Each row is one of 11 crystals that contain bismuth. The columns give elastic constant C12, minimum optical phonon frequency and shear modulus. Every value was calculated with PBE+D3(BJ), using the unnamed plane-wave code.

| crystal | C12 (GPa) | min. optical phonon at Γ (cm⁻¹) | shear modulus (GPa) |
|---|---|---|---|
| LaBiTe2O (P4/nmm) | 49.2 | 18.9 | 19.6 |
| TiBiO3 (R-3) | 32.8 | 83.3 | 25.6 |
| BiPTe2Se (R3m) | 19.9 | 48.2 | 28.8 |
| PdBi2 (I4/mmm) | 64.6 | 44.2 | 22.5 |
| BiSbTe3 (R3m) | 18.4 | 46.5 | 24.7 |
| Bi3SbSe6 (R-3m) | 24.5 | 41.4 | 24.3 |
| ScBiTe2Se (R3m) | 21.4 | 41.8 | 26.0 |
| BiSbTe2S (R3m) | 26.0 | 47.2 | 23.9 |
| Bi3Te2Se (P-3m1) | 22.3 | 19.5 | 23.6 |
| BiSbSe3 (R3m) | 24.6 | 48.6 | 25.3 |
| Bi3Te2O (P-3m1) | 57.4 | 19.6 | 15.2 |

Sorting by shear modulus roughly sorts by minimum optical phonon frequency too. The crystals with a higher shear modulus mostly show a higher minimum optical phonon frequency. The trend fails for ScBiTe2Se and BiSbTe2S. By shear modulus, ScBiTe2Se is ahead: 26.0 GPa against 23.9 GPa. By minimum optical phonon frequency, the result is lower for ScBiTe2Se: 41.8 cm⁻¹ against 47.2 cm⁻¹. No crystal here exceeds TiBiO3 in minimum optical phonon frequency, at 83.3 cm⁻¹. None falls below LaBiTe2O, at 18.9 cm⁻¹. A mean minimum optical phonon frequency of 34.5 cm⁻¹ holds for the 7 crystals that contain tellurium. The remaining ones average 54.4 cm⁻¹.